Table of band gap, mean nearest-neighbour distance and Young's modulus for crystals of four elements

Below are 10 crystals of four elements with their band gap, mean nearest-neighbour distance and Young's modulus. The values come from calculations with PBEsol, run in VASP 6.6.1. Calculated with PBEsol, band gaps usually come out smaller than in measurement.

| crystal | structure | band gap (eV) | mean nearest-neighbour distance (Å) | Young's modulus (GPa) |
|---|---|---|---|---|
| MgZr2N3Cl | P4/mmm | 0.0 | 2.213 | 196.21 |
| TaAlMoC | P-6m2 | 0.0 | 2.293 | 321.60 |
| TiAlCoPt | P4mm | 0.0 | 2.571 | 96.60 |
| SiGePb2O8 | Cmm2 | 0.0 | 1.893 | 203.11 |
| HfTiPC | P4/mmm | 0.0 | 2.341 | 297.40 |
| LuYCuOs | F-43m | 0.0 | 2.899 | 132.66 |
| LaGa2Ag3O6 | C2/m | 1.1 | 2.060 | 102.76 |
| Al4GaInAs6 | C222 | 1.1 | 2.471 | 94.87 |
| Ca2InAgSe4 | I-42m | 1.2 | 2.660 | 12.58 |
| AlGaAg2S4 | I-4 | 1.4 | 2.327 | 58.84 |

The band gap and the Young's modulus tend to run opposite. A larger band gap usually comes with a lower Young's modulus. LaGa2Ag3O6 and TiAlCoPt go against this. The band gap of LaGa2Ag3O6 is larger, 1.1 eV against 0.0 eV. Yet its Young's modulus is higher, 102.76 GPa against 96.60 GPa.